## Mean nearest-neighbour distance and density for a set of crystals of space group P6_3/mmc

For 14 crystals of space group P6_3/mmc we calculated the mean nearest-neighbour distance and density with PBEsol, using VASP 6.6.1, and collected the results in the table below.

```
crystal	mean nearest-neighbour distance (Å)	density (g/cm³)
SrAgAs	2.83	6.20
Nb2BAs	2.37	7.75
MoSiN2	2.04	7.10
KNa2	3.87	1.01
Ti2S	2.44	4.56
BaTiS3	2.59	4.28
Ti3TaC2	2.24	7.63
EuAgBi	3.01	9.79
Co2Si	2.29	7.84
Co3Ni	2.44	9.46
Ir2Si	2.50	16.88
TaPbTe3	2.93	8.86
Ga2Cd4O7	2.09	6.54
Mn3Si	2.47	7.32
```

The mean nearest-neighbour distance ranges from 2.04 Å for MoSiN2 to 3.87 Å for KNa2. The density and the mean nearest-neighbour distance do not follow each other in any clear way here.